Computed surface energy and mean nearest-neighbour distance for films with (001) faces

Below are PET-OMat-S values of surface energy and mean nearest-neighbour distance for 15 films with (001) faces, all calculated with UPET.

```
crystal        crystal structure    film  surface energy (J/m²)  mean nearest-neighbour distance (Å)
PtMo(001)                   Pmma  19.7 Å                  2.023                                 2.74
PtRuSiGe(001)               P2_1  14.8 Å                  1.342                                 2.40
MgAl2Cu(001)                Cmcm   3.5 Å                  1.449                                 2.56
Al9Ir2(001)               P2_1/c   4.4 Å                  1.543                                 2.45
TiMo2Si6(001)               C222   6.5 Å                  1.854                                 2.51
GeSb(001)              rock salt   5.7 Å                  0.153                                 2.72
Ti2NbN3(001)                Immm   9.1 Å                  2.354                                 2.08
TiO2(001)                   C2/m  18.8 Å                  0.391                                 1.87
CdSbS2Cl(001)               Pnma   6.4 Å                  0.273                                 2.50
RuO2(001)                   Pa-3   7.2 Å                  1.451                                 1.93
AlRu(001)                  P2_13   4.8 Å                  1.812                                 2.49
Fe2TeO6(001)            P4_2/mnm  17.9 Å                  1.279                                 1.96
SnSe(001)              rock salt   6.0 Å                  0.051                                 2.73
HfTa2Si6(001)               C222   6.6 Å                  1.919                                 2.59
Ni3Pd2(001)                 Immm   6.6 Å                  1.593                                 2.49
```

The largest mean nearest-neighbour distance in the table belongs to PtMo(001) (2.74 Å), the smallest mean nearest-neighbour distance to TiO2(001) (1.87 Å). Within these crystals, the surface energy gives little guide to the mean nearest-neighbour distance. MgAl2Cu(001) and RuO2(001) nearly match in surface energy (1.449 J/m², 1.451 J/m²) but not in mean nearest-neighbour distance (2.56 Å, 1.93 Å).